## Mean nearest-neighbour distance and formation energy of crystals that contain phosphorus

The table below lists the mean nearest-neighbour distance and formation energy of 11 crystals that contain phosphorus, calculated with PBE+D3 in CP2K 2026.2. Unlike the other columns, the mean atomic mass comes from the formula alone and not from the calculations.

```
crystal            mean atomic mass (u)  mean nearest-neighbour distance (Å)  formation energy (eV/atom)
GaIn5Bi5P (Pmm2)                    143                                2.995                      0.0155
In5Sb4P (R3m)                       109                                2.766                     -0.1026
Hg3AsP (P-6m2)                      142                                2.625                      0.2779
Mg2CdP2 (P-4m2)                      45                                2.611                     -0.3541
Al2Ga3Sb3P2 (R3m)                    69                                2.508                     -0.2755
AlSbAsP (P3m1)                       64                                2.503                     -0.1044
GaIn2P3 (P3m1)                       65                                2.471                     -0.3219
Ga2AsP (R3m)                         61                                2.403                     -0.4106
InBPN (P3m1)                         43                                1.825                     -0.1969
GaBPN (P3m1)                         31                                1.781                     -0.4751
AlBPN (P3m1)                         21                                1.771                     -0.8345
```

There is a broad tendency for the mean atomic mass to follow the formation energy, so that a higher formation energy mostly comes with a higher mean atomic mass. Compare AlSbAsP with Al2Ga3Sb3P2. The former has the higher formation energy, -0.1044 eV/atom against -0.2755 eV/atom, but its mean atomic mass is lower, 64 u against 69 u.

In the sequence AlBPN -0.8345 eV/atom, GaBPN -0.4751 eV/atom, InBPN -0.1969 eV/atom, only one element changes, descending its group, and the formation energy goes up each time. Taking only the 3 crystals that contain boron, the formation energy averages -0.5022 eV/atom, whereas the others average -0.1595 eV/atom.